Sheets that contain selenium: ionisation energy and minimum direct gap

I calculated the ionisation energy and minimum direct gap of 14 sheets that contain selenium with PBE+rVV10L. The program used was VASP 6.6.1. The results are collected in the table. A relaxation with PBE+D3(BJ) was done first. The calculations here use the resulting structures.

```json
[
  {"crystal": "GaSe", "form": "single layer", "ionisation energy (eV)": 5.872, "minimum direct gap (eV)": 2.1},
  {"crystal": "HfSeS", "form": "single layer", "ionisation energy (eV)": 5.746, "minimum direct gap (eV)": 1.6},
  {"crystal": "HfSe2", "form": "2 layers", "ionisation energy (eV)": 5.463, "minimum direct gap (eV)": 1.4},
  {"crystal": "WTeSe", "form": "4 layers", "ionisation energy (eV)": 4.117, "minimum direct gap (eV)": 1.4},
  {"crystal": "Ga4TeSe3", "form": "2 layers", "ionisation energy (eV)": 5.436, "minimum direct gap (eV)": 1.3},
  {"crystal": "PtSnSe4", "form": "single layer", "ionisation energy (eV)": 5.455, "minimum direct gap (eV)": 1.2},
  {"crystal": "GaInSe2", "form": "2 layers", "ionisation energy (eV)": 5.573, "minimum direct gap (eV)": 1.2},
  {"crystal": "BiSb3Te4Se2", "form": "single layer", "ionisation energy (eV)": 5.024, "minimum direct gap (eV)": 1.0},
  {"crystal": "Sb2Se3", "form": "2 layers", "ionisation energy (eV)": 4.992, "minimum direct gap (eV)": 0.8},
  {"crystal": "Bi2TeSe2", "form": "parallel, Se over Bi", "ionisation energy (eV)": 5.568, "minimum direct gap (eV)": 0.8},
  {"crystal": "Sn3Se4S2", "form": "single layer", "ionisation energy (eV)": 5.993, "minimum direct gap (eV)": 0.8},
  {"crystal": "PtSe2", "form": "parallel, Se over a deeper Se", "ionisation energy (eV)": 4.836, "minimum direct gap (eV)": 0.8},
  {"crystal": "As2Se3", "form": "4 layers", "ionisation energy (eV)": 5.117, "minimum direct gap (eV)": 0.7},
  {"crystal": "Bi2Se3", "form": "3 layers", "ionisation energy (eV)": 5.526, "minimum direct gap (eV)": 0.4}
]
```

In this table, the ionisation energy and the minimum direct gap are not clearly related. I split the table into two groups. The 3 crystals that contain gallium have a mean minimum direct gap of 1.5 eV. For the rest, the mean is 1.0 eV. The ionisation energy of PtSnSe4 (5.455 eV) is almost equal to that of Bi2Se3 (5.526 eV). Yet the minimum direct gap differs clearly, with 1.2 eV for PtSnSe4 and 0.4 eV for Bi2Se3.